What follows is a table of 15 crystals of space group R32 with their density, bulk modulus and volume per atom, each value calculated with PET-MAD-S 1.6 in UPET.

| crystal | density (g/cm³) | bulk modulus (GPa) | volume per atom (Å³) |
|---|---|---|---|
| BaSr3Si8 | 3.64 | 58.5 | 23.8 |
| TiNb5N6 | 7.87 | 236.8 | 10.5 |
| W3P2N | 13.33 | 266.1 | 13.0 |
| Ti3W3Sb2 | 11.65 | 176.0 | 16.7 |
| Zr3Te2S | 6.98 | 103.6 | 22.2 |
| NaLiMo2O6 | 4.89 | 134.2 | 10.8 |
| Ba3SrSi8 | 4.04 | 53.8 | 24.8 |
| W3PN2 | 14.14 | 240.4 | 12.0 |
| Ru11W | 13.08 | 261.5 | 13.7 |
| AlInSe3 | 5.44 | 73.6 | 23.1 |
| Zr3W3Sb2 | 11.73 | 150.8 | 18.9 |
| In4Se3S3 | 5.49 | 72.3 | 24.0 |
| Zr3TeS2 | 6.38 | 118.6 | 20.2 |
| Hf3W3Sb2 | 14.89 | 172.2 | 18.6 |
| Lu2Mg | 7.81 | 43.8 | 26.5 |

The highest bulk modulus belongs to W3P2N and the lowest bulk modulus belongs to Lu2Mg, with values of 266.1 GPa and 43.8 GPa. The volume per atom tends to move opposite to the bulk modulus, in the sense that crystals whose bulk modulus is higher mostly have a smaller volume per atom. W3P2N and TiNb5N6 go against the trend. With a bulk modulus of 266.1 GPa, W3P2N lies above TiNb5N6 at 236.8 GPa, while its volume per atom is larger, at 13.0 Å³ against 10.5 Å³. The mean bulk modulus is 247.8 GPa for the 3 crystals that contain nitrogen and 118.2 GPa for all the others. Take Ti3W3Sb2 176.0 GPa, Zr3W3Sb2 150.8 GPa, Hf3W3Sb2 172.2 GPa, where one element moves down its group and the rest stay the same. The bulk modulus changes direction along the way.